## Lattice parameter b and lattice parameter a across a set of crystals of space group P1 that contain platinum

Using the unnamed code with r2SCAN, the lattice parameter b and lattice parameter a were calculated for 9 crystals of space group P1 that contain platinum, and the results are gathered in the table.

| crystal | b (Å) | a (Å) |
|---|---|---|
| Sr4Ca2Li3Pt3 | 7.5284 | 7.5129 |
| PdPt3Te7Se | 6.5991 | 6.5972 |
| Al8Ag3Au4Pt | 6.5077 | 6.3660 |
| Al8AgAu4Pt3 | 6.3925 | 5.9291 |
| PtPb3P2 | 6.2978 | 5.7149 |
| PtSn3P2 | 6.0680 | 5.4329 |
| Nb2PtIrW2Mo2 | 5.0380 | 5.0315 |
| Co6PtRh4Ir | 5.3660 | 4.9252 |
| PtSi3P2 | 5.5035 | 4.8670 |

Looking down the table, the crystals with a larger lattice parameter b mostly show a larger lattice parameter a as well. PtSi3P2 does not fit this tendency: its lattice parameter b is larger than that of Nb2PtIrW2Mo2 (5.5035 Å against 5.0380 Å), yet its lattice parameter a is smaller (4.8670 Å against 5.0315 Å). At one end of the range sits Sr4Ca2Li3Pt3, with a lattice parameter a of 7.5129 Å. At the other end is PtSi3P2, with 4.8670 Å.